# Computed minimum direct gap and ionisation energy of films that contain chlorine

Calculated here with PBE in GPAW 26.7.0: minimum direct gap and ionisation energy of 9 films that contain chlorine, one row per crystal. Relaxation of the structures was done separately, with PBEsol, ahead of these runs.

<table>
<tr><th>crystal</th><th>crystal structure</th><th>film</th><th>minimum direct gap (eV)</th><th>ionisation energy (eV)</th></tr>
<tr><td>CsCl(110)</td><td>rock salt</td><td>9.7 Å</td><td>4.30</td><td>5.495</td></tr>
<tr><td>PbCl2(010)</td><td>Pnma</td><td>6.7 Å</td><td>2.76</td><td>7.213</td></tr>
<tr><td>Ge4Cl(111)</td><td>–</td><td>13 Å, H-capped, Cl at the surface</td><td>0.27</td><td>5.863</td></tr>
<tr><td>Cd2AsCl(11-20)</td><td>P3m1</td><td>8.8 Å</td><td>0.73</td><td>5.139</td></tr>
<tr><td>Ca2SbCl(11-20)</td><td>P3m1</td><td>4.6 Å</td><td>1.57</td><td>4.140</td></tr>
<tr><td>NaCl(110)</td><td>rock salt</td><td>9.9 Å</td><td>4.32</td><td>6.198</td></tr>
<tr><td>Na3YCl6(11-20)</td><td>R-3</td><td>14.1 Å</td><td>4.45</td><td>6.986</td></tr>
<tr><td>LiAg2BrCl2(11-20)</td><td>P3m1</td><td>3.8 Å</td><td>2.68</td><td>6.132</td></tr>
<tr><td>AgCl(001)</td><td>rock salt</td><td>10.9 Å</td><td>2.23</td><td>5.412</td></tr>
</table>

At the top of the range sits Na3YCl6(11-20), with a minimum direct gap of 4.45 eV. Ge4Cl(111) is at the bottom with 0.27 eV. Sorting by minimum direct gap roughly sorts by ionisation energy as well, with a larger minimum direct gap usually meaning a higher ionisation energy. Compared with LiAg2BrCl2(11-20), CsCl(110) has a larger minimum direct gap, 4.30 eV against 2.68 eV, and nevertheless a lower ionisation energy, 5.495 eV against 6.132 eV. Also off the trend are Ca2SbCl(11-20) and Ge4Cl(111). The minimum direct gap of Ca2SbCl(11-20) is larger (1.57 eV against 0.27 eV), while its ionisation energy is lower than that of Ge4Cl(111) (4.140 eV against 5.863 eV).